Calculated formation energy and mean nearest-neighbour distance of crystals that contain vanadium

For this report I calculated the formation energy and mean nearest-neighbour distance of 11 crystals that contain vanadium with PBE+rVV10L, using VASP 6.6.1, and the results are collected in the table.

| crystal | structure | formation energy (eV/atom) | mean nearest-neighbour distance (Å) |
|---|---|---|---|
| NbV2WGe8 | Pmmm | -0.1643 | 2.685 |
| ZrVMnOs | F-43m | -0.2374 | 2.678 |
| HfVMnOs | F-43m | -0.3142 | 2.667 |
| VWSi | half-Heusler | 0.5714 | 2.551 |
| VMoSi | half-Heusler | 0.4096 | 2.539 |
| V3Ge4Sn | P-43m | 0.7586 | 2.483 |
| TaVMoP3 | P-6 | -0.8337 | 2.434 |
| VCoSi | half-Heusler | -0.5552 | 2.340 |
| NbVC2 | P4/mmm | -0.4352 | 2.168 |
| TaVN2 | Pmm2 | -1.2115 | 2.143 |
| Nb2VCN2 | I4/mmm | -0.9194 | 2.104 |

The formation energy ranges from -1.2115 eV/atom for TaVN2 to 0.7586 eV/atom for V3Ge4Sn. There is a rough trend in the table. The crystals with a higher formation energy usually also have a larger mean nearest-neighbour distance. I noticed at least one case that does not fit. With 0.7586 eV/atom, the formation energy of V3Ge4Sn is higher than the -0.2374 eV/atom of ZrVMnOs, but the mean nearest-neighbour distance of V3Ge4Sn is smaller, at 2.483 Å against 2.678 Å. For the 3 crystals that contain silicon, I got a mean formation energy of 0.1419 eV/atom, compared with -0.4196 eV/atom for all other crystals in the table.